# Table of band gap and effective hole mass for crystals of three elements

The band gap and effective hole mass given here for 20 crystals of three elements were calculated, with PBE as the method and GPAW 26.7.0 as the code. All structures were first relaxed with PBEsol and then used as they were. No calculation was needed for the mean atomic mass, which is given by the formula.

```
crystal,structure,band gap (eV),mean atomic mass (u),hole mass (mₑ)
SiCO4,P2_1,6.4,17.35,2.57
Na2SO4,Cmcm,5.2,20.29,3.46
Al4GeO8,C2/m,4.0,23.73,4.81
MgBeSe2,P3m1,2.5,47.81,0.51
YNbO4,Cmmm,2.3,40.97,2.32
AlInO3,R-3c,2.2,37.96,1.77
Si3SnC4,Cm,2.0,31.38,0.67
ZrSi4C5,I-4,1.8,26.36,1.32
ScIn3O6,Cm,1.8,48.54,2.20
Mg2Pt3O8,R-3m,1.8,58.60,1.90
SiSn3C4,P-43m,1.7,54.03,0.51
Si3PbC4,Cm,1.6,42.44,0.62
Si4GeC5,I-4,1.5,24.50,0.47
Al2GaAs3,Cc,1.5,58.08,0.19
MgCd2Te3,Imm2,1.3,105.32,0.25
ZnGeN2,R-3m,0.8,41.51,0.63
ZnPbS2,P-4m2,0.6,84.17,0.57
AgAuO,Cmme,0.4,106.95,0.28
Cu4BrCl3,P3m1,0.4,55.05,0.60
TlAsI4,Cmmm,0.3,131.15,0.27
```

Of all entries, Al4GeO8 has the largest effective hole mass (4.81 mₑ), while Al2GaAs3 has the smallest (0.19 mₑ). As a rule, the effective hole mass tends to be larger where the band gap is larger.

Against the tendency, the effective hole mass of MgBeSe2 is smaller than that of ZrSi4C5 (0.51 mₑ against 1.32 mₑ), even though MgBeSe2 has the larger band gap (2.5 eV against 1.8 eV). Comparing Al2GaAs3 with Cu4BrCl3 gives another case of this kind. The band gap is larger for Al2GaAs3, 1.5 eV against 0.4 eV for Cu4BrCl3, but the effective hole mass of Al2GaAs3, at 0.19 mₑ, is smaller than the 0.60 mₑ found for Cu4BrCl3. The 8 crystals that contain oxygen have a mean effective hole mass of 2.41 mₑ, the others one of 0.55 mₑ.

The band gaps here come from PBE, which usually gives smaller values than measurement.